This memo reports outward shift of the neighbours, gap between filled and empty levels, maximum shift of a host atom and defect formation energy for 12 tellurium vacancies. All values come from PBE calculations in VASP.

```
crystal        crystal structure                                                                 defect  mean outward shift of neighbours (Å)  gap between filled and empty levels (eV)  max. shift of a host atom (Å)  defect formation energy (eV)
Mg7Te6Se                    R-3m                             Te vacancy (site 2 of 3), cell of 41 atoms                                   0.1                                     0.000                          0.127                         2.852
Mg2Zn2HgTe5                  R3m                             Te vacancy (site 4 of 5), cell of 29 atoms                                   0.0                                     0.818                          1.204                         2.769
Mg5Te3Se2                   C2/m                             Te vacancy (site 2 of 2), cell of 39 atoms                                   0.0                                     0.000                          0.142                         2.824
ScBi2SbTe4Se2                  –            Te vacancy (next to 1 Sb and 2 Sc), sheet, cell of 19 atoms                                   0.0                                     0.394                          0.412                         2.057
CaTe                   rock salt                                           Te vacancy, cell of 31 atoms                                  -0.1                                     0.244                          0.061                         4.017
BiSb3Te3Se3                   P1                   Te vacancy (next to 1 Bi and 2 Sb), cell of 29 atoms                                  -0.1                                     0.209                          0.228                         1.177
Zn4Te2SeS                   P3m1                             Te vacancy (site 2 of 2), cell of 31 atoms                                  -0.1                                     0.707                          1.155                         2.637
MgCd2Te2Se                  P3m1                            Te vacancy (next to 4 Cd), cell of 23 atoms                                  -0.1                                     1.105                          1.160                         2.352
SnBiSbTe4                      –            Te vacancy (next to 3 Sb and 3 Sn), sheet, cell of 27 atoms                                  -0.1                                     0.109                          0.286                         1.851
ZnHgTeSe                    Pmm2  Te vacancy, +0.5% biaxial strain in the (100) plane, cell of 31 atoms                                  -0.1                                     0.455                          0.841                         1.252
Cd4TeSe3                    P3m1                                           Te vacancy, cell of 31 atoms                                  -0.3                                     0.613                          0.711                         2.160
Cs2Te3                    Cmc2_1                             Te vacancy (7-fold site), cell of 29 atoms                                  -0.3                                     0.478                          0.472                        -0.697
```

The maximum shift of a host atom ranges from 0.061 Å for the Te vacancy in CaTe up to 1.204 Å for the Te vacancy in Mg2Zn2HgTe5. In general, where the maximum shift of a host atom is larger, the gap between filled and empty levels is larger too.

The trend fails for the Te vacancy in Mg5Te3Se2 against the Te vacancy in CaTe: the Te vacancy in Mg5Te3Se2 leads in maximum shift of a host atom (0.142 Å against 0.061 Å), but its gap between filled and empty levels is smaller (0.000 eV against 0.244 eV). For the 3 crystals that contain zinc, the maximum shift of a host atom averages 1.067 Å. The rest average 0.400 Å. Defect energies refer to neutral defects, with atoms exchanged with the pure elements.